Crystals that contain thorium compared by density, density of states near the Fermi level and mean nearest-neighbour distance

The table lists the density, density of states near the Fermi level and mean nearest-neighbour distance of 11 crystals that contain thorium, calculated with r2SCAN+SOC in the unnamed plane-wave code.

| crystal | structure | density (g/cm³) | DOS within 0.2 eV of the Fermi level (states/eV per atom) | mean nearest-neighbour distance (Å) |
|---|---|---|---|---|
| ThRh2 | P6_3/mmc | 12.820 | 0.249 | 2.797 |
| ThPt2Ge2 | P4/nmm | 13.418 | 0.363 | 2.644 |
| ThSbSe | P4/nmm | 8.894 | 0.429 | 3.035 |
| ThN | rock salt | 11.833 | 0.462 | 2.584 |
| ThS | rock salt | 9.358 | 0.614 | 2.862 |
| Th2Sn | I4/mcm | 10.311 | 0.699 | 3.256 |
| ThSi | NiAs type | 7.611 | 0.721 | 3.054 |
| ThGa | Cmcm | 9.763 | 0.856 | 2.874 |
| Th3Pb2 | P4/mbm | 11.673 | 0.896 | 3.246 |
| Th3Al2 | P4/mbm | 9.044 | 1.123 | 3.031 |
| Th3Na | Cu3Au type | 9.313 | 1.286 | 3.566 |

Crystals with a higher density of states near the Fermi level mostly have a larger mean nearest-neighbour distance. An exception: Th3Al2 has a higher density of states near the Fermi level than Th2Sn (1.123 states/eV per atom against 0.699 states/eV per atom), and still its mean nearest-neighbour distance of 3.031 Å is smaller than that of Th2Sn, 3.256 Å. The mean nearest-neighbour distance ranges from 2.584 Å for ThN to 3.566 Å for Th3Na.